Values of maximum zone-centre phonon frequency without LO shift, mean nearest-neighbour distance, density and minimum direct gap calculated for crystals that contain titanium

The table lists the calculated maximum zone-centre phonon frequency without LO shift, mean nearest-neighbour distance, density and minimum direct gap of 12 crystals that contain titanium. All values were obtained with vdW-DF-cx in SIESTA 5.4.2.

| crystal | structure | max. phonon at Γ, no LO shift (cm⁻¹) | mean nearest-neighbour distance (Å) | density (g/cm³) | minimum direct gap (eV) |
|---|---|---|---|---|---|
| TiO2 | P4_2/nmc | 679.21 | 1.90 | 4.53 | 2.4 |
| HfTiO4 | I-4m2 | 685.66 | 1.98 | 6.33 | 2.5 |
| TiO2 | fluorite | 581.15 | 2.08 | 4.80 | 1.8 |
| TiGeO3 | cubic perovskite | 577.94 | 2.09 | 4.87 | 2.1 |
| SrTiO3 | cubic perovskite | 540.67 | 2.12 | 5.10 | 2.2 |
| PbTiO3 | cubic perovskite | 493.68 | 2.13 | 8.23 | 1.7 |
| BaTiO3 | cubic perovskite | 470.92 | 2.16 | 6.12 | 1.9 |
| TiS3 | P2_1/m | 524.01 | 2.27 | 3.30 | 0.3 |
| TiZnCu2S4 | I-42m | 415.72 | 2.29 | 4.08 | 0.9 |
| TiZnCu2Se4 | I-42m | 315.89 | 2.43 | 5.16 | 0.6 |
| TiGe | zinc blende | 241.93 | 2.52 | 4.08 | 0.2 |
| LiTiAlPd | F-43m | 453.82 | 2.65 | 5.43 | 1.2 |

The maximum zone-centre phonon frequency without LO shift is highest for HfTiO4 (685.66 cm⁻¹) and lowest for TiGe (241.93 cm⁻¹). Where the mean nearest-neighbour distance is larger, the maximum zone-centre phonon frequency without LO shift is mostly lower. This trend is not followed by LiTiAlPd and TiZnCu2Se4. For LiTiAlPd, the mean nearest-neighbour distance is 2.65 Å and the maximum zone-centre phonon frequency without LO shift is 453.82 cm⁻¹, while for TiZnCu2Se4 they are 2.43 Å and 315.89 cm⁻¹. Thus the mean nearest-neighbour distance of LiTiAlPd is larger, but its maximum zone-centre phonon frequency without LO shift is higher. Among the crystals in the table, 7 contain oxygen. Their mean maximum zone-centre phonon frequency without LO shift is 575.60 cm⁻¹, while that of the others is 390.27 cm⁻¹. No conclusion about the synthesis of all of these crystals can be drawn from calculations of this type, and some of them have been described only on paper.